The transverse speed of sound and elastic constant C12 in this table were calculated for 10 crystals of space group I4/mmm with PET-MAD-S 1.6. The calculations were run in UPET.

| crystal | transverse speed of sound (km/s) | C12 (GPa) |
|---|---|---|
| TaNb7 | 1.19 | 106.52 |
| Nb7V | 1.30 | 120.25 |
| Al3In | 1.74 | 73.46 |
| Zn3Br4F2 | 1.85 | 28.08 |
| Nb8Au | 1.98 | 112.85 |
| Ta2NbW5 | 2.21 | 129.43 |
| YSc2InAs4 | 2.70 | 33.58 |
| NbMo2 | 2.85 | 98.97 |
| YFe2Si2 | 3.57 | 80.95 |
| WSi2 | 4.21 | 117.94 |

The elastic constant C12 ranges from 28.08 GPa for Zn3Br4F2 to 129.43 GPa for Ta2NbW5. In this table, the elastic constant C12 and the transverse speed of sound show no clear relation to each other.